The table below gives the band gaps of 19 crystals that contain oxygen, as calculated with GLLB-SC in GPAW 26.7.0. Before these calculations, the structures were relaxed with PBE+D3(BJ). Unlike the other columns, the mean atomic mass follows from the formula and not from the calculations.

```
crystal	structure	band gap (eV)	mean atomic mass (u)
PbO	Pbcm	3.82	111.6
WO2	P6_3/mmc	1.73	71.9
LiHO	P4/nmm	8.31	8.0
VAsO5	P-1	2.91	29.4
RbHO	P2_1/m	7.35	34.2
SiO2	I4/mcm	8.41	20.0
YBiTeO2	I4mm	2.00	91.5
MgGeO3	P4mm	3.38	29.0
SrH4O3	Pmc2_1	8.41	17.5
MgSnO3	P4mm	3.74	38.2
MgTiO3	P4mm	5.19	24.0
ZrHfO4	C2/m	7.33	55.6
AlH3O3	P2_1/c	9.44	11.1
HfTiGe2O8	Pmm2	4.08	41.6
ZrHfSi2O8	Amm2	5.79	37.8
MgI2O6	P3	5.36	41.6
ZrPbBr2O2	P4mm	3.71	81.7
SnO	Pmn2_1	2.49	67.4
MgZrO3	P4mm	5.91	32.7
```

The band gap ranges from 1.73 eV for WO2 to 9.44 eV for AlH3O3. A tendency can be seen for the band gap to be smaller where the mean atomic mass is higher. This does not hold for ZrHfO4 and MgGeO3. The mean atomic mass of ZrHfO4 is higher (55.6 u against 29.0 u), but its band gap is larger, at 7.33 eV against 3.38 eV. Averaged over the 4 crystals that contain hydrogen, the band gap comes to 8.38 eV. The other crystals give a mean of 4.39 eV.